### Crystals that contain cobalt: density of states near the Fermi level and maximum atomic spin moment

This table holds density of states near the Fermi level and maximum atomic spin moment for 10 crystals that contain cobalt. The values come from PBEsol calculations run in VASP.

<table>
<tr><th>crystal</th><th>DOS within 0.2 eV of the Fermi level (states/eV per atom)</th><th>max. spin moment of an atom (μB)</th></tr>
<tr><td>ZrCo2SnH6 (Amm2)</td><td>0.49</td><td>0.333</td></tr>
<tr><td>AlCo3Ni4 (P2/m)</td><td>1.20</td><td>1.431</td></tr>
<tr><td>TiCoNiIr (Pmmm)</td><td>0.86</td><td>0.727</td></tr>
<tr><td>CoAg2Sn (Pm)</td><td>0.79</td><td>1.382</td></tr>
<tr><td>Al2Co5 (R-3m)</td><td>1.28</td><td>1.619</td></tr>
<tr><td>GdCoNi4 (Cmmm)</td><td>1.20</td><td>6.718</td></tr>
<tr><td>TiMnCo (Imma)</td><td>1.25</td><td>0.567</td></tr>
<tr><td>CdCoO2 (P3m1)</td><td>0.75</td><td>2.577</td></tr>
<tr><td>Fe3Co2Pd (P4/mmm)</td><td>0.69</td><td>2.788</td></tr>
<tr><td>Mn2Co3S2 (R-3m)</td><td>0.81</td><td>3.536</td></tr>
</table>

Knowing the maximum atomic spin moment of a crystal in this table tells little about its density of states near the Fermi level. Of all entries, GdCoNi4 has the largest maximum atomic spin moment (6.718 μB) and ZrCo2SnH6 the smallest maximum atomic spin moment (0.333 μB).